Films with (10-11) faces: minimum direct gap and mean nearest-neighbour distance

Each row is one of 9 films with (10-11) faces, with its calculated minimum direct gap and mean nearest-neighbour distance. The method was PBEsol, and the program was the unnamed code.

```
crystal          crystal structure                    film  minimum direct gap (eV)  mean nearest-neighbour distance (Å)
TeS2(10-11)                      –  10 Å, S at the surface                     0.55                               2.2197
MgZn2N2(10-11)               P-3m1                  10.2 Å                     0.25                               2.0458
Sc2O3(10-11)                 P-3m1                  10.3 Å                     0.84                               1.9731
CdTiO3(10-11)                  R-3                   8.7 Å                     2.77                               1.9045
ZrGe2O6(10-11)                   –  12 Å, O at the surface                     3.26                               1.8752
SrMg2As2(10-11)              P-3m1                  16.9 Å                     1.49                               2.7439
Sc6TeO12(10-11)                R-3                  11.8 Å                     2.82                               1.9577
BaCd2As2(10-11)              P-3m1                  10.4 Å                     0.33                               2.7657
KSbO3(10-11)                   R-3                  13.6 Å                     2.54                               2.0976
```

The minimum direct gap of ZrGe2O6(10-11) is the largest here, at 3.26 eV. That of MgZn2N2(10-11) is the smallest, at 0.25 eV. Sort the rows by minimum direct gap, and the mean nearest-neighbour distance mostly falls. SrMg2As2(10-11) and MgZn2N2(10-11) go against this. SrMg2As2(10-11) has the larger minimum direct gap (1.49 eV against 0.25 eV) but the larger mean nearest-neighbour distance (2.7439 Å against 2.0458 Å). The 5 crystals that contain oxygen have a mean minimum direct gap of 2.45 eV. The others average 0.66 eV.